Net spin moment per atom, density of states near the Fermi level and degree of spin polarisation near the Fermi level of crystals that contain titanium

For 16 crystals that contain titanium, the table gives net spin moment per atom, density of states near the Fermi level and degree of spin polarisation near the Fermi level. The values come from PW91 calculations that I run in FLEUR. I relaxed the crystal structures beforehand with PBE, a different method from the one behind these values.

```
crystal,structure,net moment per atom (μB),DOS within 0.2 eV of the Fermi level (states/eV per atom),degree of spin polarisation (%)
TiFeP,half-Heusler,0.11,1.5,15.67
Ti2Ag,P6_3/mmc,0.60,1.3,20.15
TiFeSn,half-Heusler,0.47,1.0,2.83
TiFeSb,half-Heusler,0.30,1.0,70.89
TiCo,CsCl type,0.43,0.9,39.82
TiAg,CsCl type,0.51,0.9,8.60
TiNb3Co4,P4/mmm,0.77,0.9,39.45
TiAlCoNi,P4mm,0.19,0.8,6.74
TiAl2Co,P3m1,0.15,0.8,29.62
TiFeH2,Pmma,0.28,0.7,12.71
TiNbO4,I-4m2,0.10,0.6,71.79
NaTiS2,R-3m,0.16,0.6,29.53
TiAl3Co4,Im-3m,0.09,0.5,42.75
TiFeO3,R-3,0.80,0.4,100.00
TiFeO3,Cmcm,0.80,0.4,99.68
Ti2CrCN2,P-3m1,0.40,0.3,13.82
```

The crystals that contain aluminium (3 of them) have a mean net spin moment per atom of 0.14 μB, the others one of 0.44 μB. Here the degree of spin polarisation near the Fermi level and the net spin moment per atom seem unrelated, at least in any way the table makes clear.